We calculated the net spin moments per atom of 13 crystals of two elements with LDA (VWN) as implemented in FLEUR, and the values are collected in the table. Before the properties were calculated, each structure had been relaxed at the PBE level. The mean atomic mass was not calculated but followed directly from the formula of each crystal.

| crystal | mean atomic mass (u) | net moment per atom (μB) |
|---|---|---|
| VPt3 (Cu3Au type) | 159.0 | 0.31 |
| MnAu (CsCl type) | 126.0 | 0.00 |
| Fe3Pt2 (Immm) | 111.5 | 1.79 |
| Ni2Pt (I4/mmm) | 104.2 | 0.53 |
| EuGa4 (I4/mmm) | 86.2 | 1.38 |
| ZrCu (CsCl type) | 77.4 | 0.00 |
| NbCo2 (cubic Laves) | 70.3 | 0.00 |
| MnCu5 (P2/m) | 62.1 | 0.59 |
| CoCu (P4/nmm) | 61.2 | 0.74 |
| MnNi (CsCl type) | 56.8 | 2.16 |
| FeS (zinc blende) | 44.0 | 0.00 |
| NiO (rock salt) | 37.3 | 0.00 |
| VN (zinc blende) | 32.5 | 0.00 |

The net spin moment per atom and the mean atomic mass did not show any consistent trend with respect to each other in this set.